The table lists distance to the site's neighbours, maximum gap near the Fermi level and change in volume per atom for 11 point defects in crystals that contain silver, all computed with PBE in VASP.

```
crystal     crystal structure                      defect  mean distance to neighbours (Å)  max. gap near the Fermi level (eV)  change in volume (%)
AgCl                rock salt                       25% S                            2.750                                 0.4                -5.524
CsKScAgCl6              F-43m  Mg-doped, cell of 40 atoms                            2.573                                 3.2                -1.589
K2LiAgS2                P-4m2  Na-doped, cell of 24 atoms                            3.129                                 1.3                -1.486
AlAgO2                   R-3m  Cu-doped, cell of 28 atoms                            1.958                                 1.4                -1.456
InAgS2                  I-42d                    12.5% Zn                            2.419                                 0.3                -0.152
AlAgSe2                 I-42d  Zn-doped, cell of 32 atoms                            2.469                                 1.1                 0.022
AlGaAg2O4               P-3m1  Si-doped, cell of 32 atoms                            1.860                                 0.7                 0.388
Ba2AgSb               Heusler  Cd-doped, cell of 32 atoms                            3.702                                 0.3                 0.733
Ag3BO3                   R-3c  Hg-doped, cell of 28 atoms                            2.465                                 0.9                 1.371
LiAgF2                  I-42d  Zn-doped, cell of 32 atoms                            1.955                                 1.3                 2.956
NaAgBrCl                  R3m                      25% Pb                            3.053                                 2.3                11.371
```

In this set, the distance to the site's neighbours shows no clear trend with the change in volume per atom. The largest change in volume per atom belongs to NaAgBrCl with 25% Pb (11.371 %) and the smallest to AgCl with 25% S (-5.524 %).